SevenNet calculations at the SevenNet-0+D3(BJ) level supplied the substitution energy and change in volume per atom of the 12 point defects in crystals that contain gallium collected here.

```json
[
  {"crystal": "AlGa3P2N2", "crystal structure": "P3m1", "defect": "C-doped, cell of 32 atoms", "substitution energy (eV)": 1.5, "change in volume (%)": -0.615},
  {"crystal": "Al2GaSb3", "crystal structure": "I-4m2", "defect": "Si-doped, cell of 30 atoms", "substitution energy (eV)": 0.7, "change in volume (%)": -1.468},
  {"crystal": "Ga4SbAs2P", "crystal structure": "P3m1", "defect": "C-doped, cell of 32 atoms", "substitution energy (eV)": 3.2, "change in volume (%)": -2.612},
  {"crystal": "Al2Ga3As5", "crystal structure": "R3m", "defect": "Ti-doped, cell of 30 atoms", "substitution energy (eV)": 0.3, "change in volume (%)": -0.049},
  {"crystal": "Al4GaP5", "crystal structure": "R3m", "defect": "C-doped, cell of 30 atoms", "substitution energy (eV)": 2.2, "change in volume (%)": -3.161},
  {"crystal": "Ga6AsP5", "crystal structure": "R3", "defect": "Si-doped, cell of 24 atoms", "substitution energy (eV)": 0.4, "change in volume (%)": -1.273},
  {"crystal": "GaAl3N4", "crystal structure": "Pm", "defect": "O-doped, cell of 32 atoms", "substitution energy (eV)": -2.0, "change in volume (%)": 0.944},
  {"crystal": "Ga2TeSe", "crystal structure": "R3m", "defect": "Cd-doped, cell of 28 atoms", "substitution energy (eV)": 0.3, "change in volume (%)": 1.348},
  {"crystal": "Ga2In2SeS3", "crystal structure": "P3m1", "defect": "Cl-doped, cell of 32 atoms", "substitution energy (eV)": -0.4, "change in volume (%)": -0.182},
  {"crystal": "InGaZnO4", "crystal structure": "R3m", "defect": "P-doped, cell of 28 atoms", "substitution energy (eV)": 5.5, "change in volume (%)": 4.595},
  {"crystal": "Al2Ga3InN6", "crystal structure": "Cm", "defect": "C-doped, cell of 24 atoms", "substitution energy (eV)": 3.2, "change in volume (%)": 1.107},
  {"crystal": "GaAs", "crystal structure": "zinc blende", "defect": "P-doped, cell of 32 atoms", "substitution energy (eV)": 1.2, "change in volume (%)": -0.899}
]
```

As far as this table goes, change in volume per atom and substitution energy appear unrelated. At the top stands P-doped InGaZnO4, whose substitution energy of 5.5 eV is the highest in the table. At the other end lies O-doped GaAl3N4, at -2.0 eV. Those that contain indium, 3 in all, reach a mean substitution energy of 2.8 eV, while the remaining crystals average 0.9 eV.

The defect energies are for neutral defects, with atoms exchanged with the pure elements.